### The density of states near the Fermi level and change in volume per atom of point defects in crystals that contain titanium

For 11 point defects in crystals that contain titanium, the density of states near the Fermi level and change in volume per atom were calculated with r2SCAN+D3(BJ), using the unnamed code, and are collected in the table below.

```
crystal       crystal structure                                             defect  DOS within 0.4 eV of the Fermi level (states/eV per atom)  change in volume (%)
Ti3In                  P6_3/mmc                         Zn-doped, cell of 24 atoms                                                        1.1                -1.598
ZrTiSe4                    P2/m                         As-doped, cell of 24 atoms                                                        0.2                -1.545
Zr3TiTe7Se                 P3m1                          P-doped, cell of 36 atoms                                                        0.3                -1.508
TiSe2                 CdI2 type                         Au-doped, cell of 27 atoms                                                        0.4                 0.367
Ti                         Cmmm  2.78% Hf, +3% biaxial strain in the (10-10) plane                                                        1.0                 0.486
Ti3Ta3Cu2Ru4              P-3m1                                           8.33% Sc                                                        0.5                 0.505
TiNbB2                     Amm2                         Mg-doped, cell of 28 atoms                                                        0.4                 0.582
Ti2In5                   P4/mbm                                           12.5% Zr                                                        0.6                 1.364
TiTe2                 CdI2 type                         Zr-doped, cell of 27 atoms                                                        0.4                 1.621
TiTaCN                      R3m                         Bi-doped, cell of 52 atoms                                                        0.3                 2.558
TiSiGe                     Fdd2                                             25% Zr                                                        0.3                 4.461
```

The largest change in volume per atom belongs to TiSiGe with 25% Zr, at 4.461 %. The smallest change in volume per atom belongs to Zn-doped Ti3In, at -1.598 %. In this table, the density of states near the Fermi level and the change in volume per atom show no clear relation to each other.